This table covers 9 crystals of three elements. It shows minimum direct gap and effective hole mass. These were computed with GLLB-SC, using GPAW. The structures used here come from an earlier relaxation with PBE+D3(BJ). Note on the mass column: it is taken from the formula, not from the calculations.

| crystal | minimum direct gap (eV) | hole mass (mₑ) | mean atomic mass (u) |
|---|---|---|---|
| WTeSe (P-6m2) | 0.96 | 0.6 | 130.14 |
| MoTeSe (Pmma) | 1.14 | 1.6 | 100.84 |
| Sn3Se5S (R3) | 1.38 | 0.7 | 87.01 |
| Mo2TeSe3 (Cm) | 1.42 | 1.1 | 92.74 |
| W3MoSe8 (Pmm2) | 1.45 | 0.9 | 106.60 |
| WMoSe4 (Pmmn) | 1.46 | 1.0 | 99.28 |
| Mo2SeS3 (C2/m) | 1.75 | 0.8 | 61.18 |
| Mo3SeS5 (Cm) | 1.77 | 0.8 | 58.57 |
| SnPbO2 (P4mm) | 2.49 | 2.2 | 89.48 |

Crystals with a higher mean atomic mass mostly have a smaller minimum direct gap. Compare WMoSe4 with Sn3Se5S. WMoSe4 has the higher mean atomic mass: 99.28 u against 87.01 u. Its minimum direct gap is larger, though: 1.46 eV against 1.38 eV. Split the table in two. The 3 crystals that contain tellurium have a mean minimum direct gap of 1.17 eV. The rest have a mean of 1.72 eV.